# Computed volume per atom and density for crystals that contain carbon

Calculations with r2SCAN+rVV10, carried out in the unnamed plane-wave code, provide the volume per atom and density of the 12 crystals that contain carbon listed below. The mean atomic mass listed in the table is obtained from the formula and not from the calculations.

```
crystal        structure  mean atomic mass (u)  volume per atom (Å³)  density (g/cm³)
Co2C                Pnnm                  43.3                  8.81              8.2
SiC          zinc blende                  20.0                 10.31              3.2
TaSi5C6             P3m1                  32.8                 10.94              5.0
NbMoSi3C5             Cm                  33.3                 11.59              4.8
GeC          zinc blende                  42.3                 11.85              5.9
Sc2GaC2           I4/mmm                  36.7                 13.65              4.5
CdGeCO              P3m1                  53.3                 15.08              5.9
GeSn6C5             P3m1                  70.4                 17.65              6.6
Si4Ge4Sn3C3          R3m                  56.8                 18.26              5.2
GePb6C5             P3m1                 114.7                 20.38              9.3
Zr2CS2            I4/mmm                  51.7                 20.84              4.1
Se2C              rutile                  56.7                 30.42              3.1
```

A tendency is apparent: where the volume per atom is larger, the mean atomic mass is usually higher as well. This does not hold for NbMoSi3C5 and Co2C. The volume per atom is 11.59 Å³ for NbMoSi3C5 and 8.81 Å³ for Co2C, whereas the mean atomic mass is 33.3 u for NbMoSi3C5 and 43.3 u for Co2C, so that the mean atomic mass of NbMoSi3C5 is lower. Of the crystals in the table, Se2C has the largest volume per atom, at 30.42 Å³, and Co2C has the smallest, at 8.81 Å³.